## Films with (11-20) faces and their calculated surface energy and electron affinity

The table below gives surface energy and electron affinity for 9 films with (11-20) faces. All values were obtained from r2SCAN calculations carried out in GPAW.

| crystal | crystal structure | film | surface energy (J/m²) | electron affinity (eV) |
|---|---|---|---|---|
| AlBN2(11-20) | P3m1 | 8.6 Å | 1.044 | 2.09 |
| SrAl2GaAs(11-20) | P3m1 | 4.2 Å | 0.657 | 3.11 |
| YTlS2(11-20) | R-3m | 5.9 Å | 0.833 | 3.15 |
| AlGaInAs3(11-20) | P3m1 | 4.2 Å | 0.545 | 3.56 |
| MgCd2Te2Se(11-20) | P3m1 | 8.9 Å | 0.302 | 3.59 |
| AlInSbP(11-20) | R3m | 4.3 Å | 0.528 | 3.59 |
| GaAs(11-20) | wurtzite | 8.1 Å | 0.620 | 3.71 |
| InBiTe2(11-20) | R-3m | 9.0 Å | 0.274 | 3.88 |
| Cd2PCl(11-20) | R3m | 10.8 Å | 0.238 | 3.94 |

The surface energy ranges from 0.238 J/m² for Cd2PCl(11-20) to 1.044 J/m² for AlBN2(11-20). A larger electron affinity is mostly accompanied by a lower surface energy in this set, though not in every case. Compared with MgCd2Te2Se(11-20), GaAs(11-20) has a larger electron affinity (3.71 eV versus 3.59 eV) but a surface energy that is higher (0.620 J/m² versus 0.302 J/m²), contrary to the general tendency. The 4 crystals that contain aluminium have a mean surface energy of 0.694 J/m², the others one of 0.453 J/m².